For 9 films that contain oxygen, the table gives the band gap, ionisation energy and surface energy as calculated with PBEsol+D3 in SIESTA.

| crystal | crystal structure | film | band gap (eV) | ionisation energy (eV) | surface energy (J/m²) |
|---|---|---|---|---|---|
| Zn2CdO3(100) | Cmc2_1 | 10.1 Å | 1.051 | 6.29 | 1.522 |
| ZnO(110) | zinc blende | 4.8 Å | 1.754 | 5.63 | 1.631 |
| In2O3(0001) | R-3c | 9.7 Å | 1.446 | 6.91 | 1.449 |
| Si2N2O(010) | Cmc2_1 | 5.5 Å | 2.567 | 6.42 | 2.487 |
| LaAuO2(11-20) | R-3m | 7.8 Å | 2.576 | 4.01 | 1.102 |
| CdO(11-20) | wurtzite | 9.1 Å | 0.649 | 5.93 | 1.201 |
| GeO2(0001) | P3_121 | 9.4 Å | 2.630 | 8.00 | 1.248 |
| In2Ge2O7(110) | C2/m | 10.6 Å | 1.452 | 7.34 | 1.142 |
| K2Zn6O7(100) | P4_2/mnm | 10.8 Å | 1.224 | 5.16 | 1.134 |

In this set, the ionisation energy does not follow the band gap in any clear way. Si2N2O(010) and LaAuO2(11-20) have nearly the same band gap (2.567 eV and 2.576 eV) but clearly different values of ionisation energy (6.42 eV and 4.01 eV). GeO2(0001) has the largest band gap in the table (2.630 eV), and CdO(11-20) has the smallest band gap (0.649 eV).